**Computed ionisation energy, electron affinity and mean nearest-neighbour distance of films with (001) faces that contain arsenic**

For 9 films with (001) faces that contain arsenic, the ionisation energy, electron affinity and mean nearest-neighbour distance were calculated at the PBEsol level in the unnamed code. The results are tabulated below.

```
crystal           crystal structure                     film  ionisation energy (eV)  electron affinity (eV)  mean nearest-neighbour distance (Å)
CuPbAsO4(001)                   P-1                   15.0 Å                    6.50                    4.82                                1.827
PtSbAs(001)                   P2_13                    6.2 Å                    4.85                    4.54                                2.483
Rh4SbAs3Te4(001)                  –  12 Å, Sb at the surface                    4.82                    4.63                                2.494
Rh4As3PTe4(001)                   –   12 Å, P at the surface                    4.82                    4.76                                2.449
RhAsTe(001)                   P2_13                   12.3 Å                    4.80                    4.70                                2.477
Cd2As3I(001)                   C2/c                    7.8 Å                    4.78                    4.40                                2.594
Rh4BiAs3Te4(001)                  –  12 Å, Bi at the surface                    4.50                    4.41                                2.500
LaAs2(001)                   P2_1/c                   15.2 Å                    3.51                    3.45                                2.662
NaMgAs(001)                  P4/nmm                   14.2 Å                    3.02                    1.97                                2.823
```

As a rule, where the electron affinity was larger, the mean nearest-neighbour distance was smaller. Against the tendency, Rh4SbAs3Te4(001) shows a larger electron affinity than PtSbAs(001) (4.63 eV vs. 4.54 eV), while its mean nearest-neighbour distance is larger (2.494 Å vs. 2.483 Å).